# Density of states near the Fermi level and lattice parameter a, crystals of space group Imma

Listed here are 9 crystals of space group Imma and their density of states near the Fermi level and lattice parameter a, each value calculated by SIESTA with LDA.

| crystal | DOS within 0.2 eV of the Fermi level (states/eV per atom) | a (Å) |
|---|---|---|
| Si4C | 0.14 | 3.4139 |
| AlCuIr | 0.42 | 4.5745 |
| TiVW | 1.21 | 4.9812 |
| AlCuAg | 0.20 | 4.8110 |
| HfVW | 1.07 | 5.1657 |
| Ge4C | 0.18 | 3.5987 |
| AlCuW | 0.31 | 4.7331 |
| AlCuPt | 0.37 | 4.6614 |
| ZrVW | 1.08 | 5.2232 |

Of all entries, TiVW has the highest density of states near the Fermi level, 1.21 states/eV per atom, and Si4C the lowest density of states near the Fermi level, 0.14 states/eV per atom. Density of states near the Fermi level tends to be higher where lattice parameter a is larger. Compare AlCuAg and AlCuIr. AlCuAg has a larger lattice parameter a (4.8110 Å vs 4.5745 Å), but its density of states near the Fermi level is lower: 0.20 states/eV per atom vs 0.42 states/eV per atom. Mean density of states near the Fermi level: 1.12 states/eV per atom for the 3 crystals that contain vanadium, 0.27 states/eV per atom for the others. Replacing one element by the next of its group, going down, lowers density of states near the Fermi level each time: TiVW 1.21 states/eV per atom, ZrVW 1.08 states/eV per atom, HfVW 1.07 states/eV per atom.